Calculations with PET-MAD-S 1.6 in UPET were carried out for 16 crystals of space group Cmmm that contain fluorine, and the resulting volume per atom and density are tabulated below. The column of mean atomic masses was derived from the formulas, not from the calculations.

| crystal | volume per atom (Å³) | density (g/cm³) | mean atomic mass (u) |
|---|---|---|---|
| YAg2Te2F | 26.3 | 6.103 | 96 |
| CsPbCl2F | 31.2 | 4.581 | 86 |
| Na2YTe2F | 28.5 | 3.970 | 68 |
| AgBiF4 | 18.1 | 5.993 | 65 |
| Li2YTe2F | 26.8 | 3.887 | 63 |
| Cd2SnF6 | 14.0 | 6.027 | 51 |
| Y2PF3 | 24.0 | 3.063 | 44 |
| Ca3PbF8 | 14.5 | 4.585 | 40 |
| Sc2BiF9 | 18.8 | 3.467 | 39 |
| LuSc2F9 | 17.3 | 3.485 | 36 |
| RbK3F4 | 19.7 | 2.939 | 35 |
| LiInF4 | 12.1 | 4.533 | 33 |
| BeCdF4 | 11.1 | 4.931 | 33 |
| Sc2InF9 | 16.8 | 3.090 | 31 |
| RbNa3F4 | 14.9 | 3.217 | 29 |
| RbKAl2F8 | 13.4 | 3.425 | 28 |

The volume per atom ranges from 11.1 Å³ for BeCdF4 to 31.2 Å³ for CsPbCl2F. Crystals with a higher mean atomic mass are generally found to have a larger volume per atom as well, although the trend is not followed in every case. An exception to this is found in Cd2SnF6 and RbK3F4. The mean atomic mass of Cd2SnF6 is higher (51 u against 35 u), yet its volume per atom is smaller, at 14.0 Å³ compared with 19.7 Å³.